**Table of heat capacities at 300 K, crystals that contain copper**

Set: 10 crystals that contain copper. Quantities: heat capacities at 300 K. Source: PBEsol calculations in Quantum ESPRESSO. The mean atomic mass is not a calculated result. It follows from the formula.

| crystal | structure | isobaric heat capacity at 300 K (J/(K·mol of atoms)) | mean atomic mass (u) |
|---|---|---|---|
| LiCu2Ge | Heusler | 23.6 | 51.67 |
| AlCu2Ru | F-43m | 23.6 | 63.79 |
| Al3Cu | Cu3Au type | 24.2 | 36.12 |
| NbAlCu2 | Heusler | 24.2 | 61.75 |
| NiCu | P4/mmm | 24.3 | 61.12 |
| Al2CuAu | P2/m | 24.5 | 78.62 |
| Cu2Pt | Immm | 24.5 | 107.39 |
| Cu2IBr | P-4m2 | 24.6 | 83.47 |
| YScCu2 | Heusler | 25.0 | 65.24 |
| YCu | CsCl type | 25.1 | 76.23 |

- A higher heat capacity at 300 K usually goes with a higher mean atomic mass in this table.
- Compare YCu and Cu2Pt. YCu has the higher heat capacity at 300 K, 25.1 J/(K·mol of atoms) against 24.5 J/(K·mol of atoms). Its mean atomic mass, 76.23 u, is still lower than the 107.39 u of Cu2Pt.
- The same break in the trend appears for Al3Cu and AlCu2Ru. The heat capacity at 300 K of Al3Cu (24.2 J/(K·mol of atoms)) is higher than that of AlCu2Ru (23.6 J/(K·mol of atoms)). Even so, the mean atomic mass of Al3Cu (36.12 u) is lower than that of AlCu2Ru (63.79 u).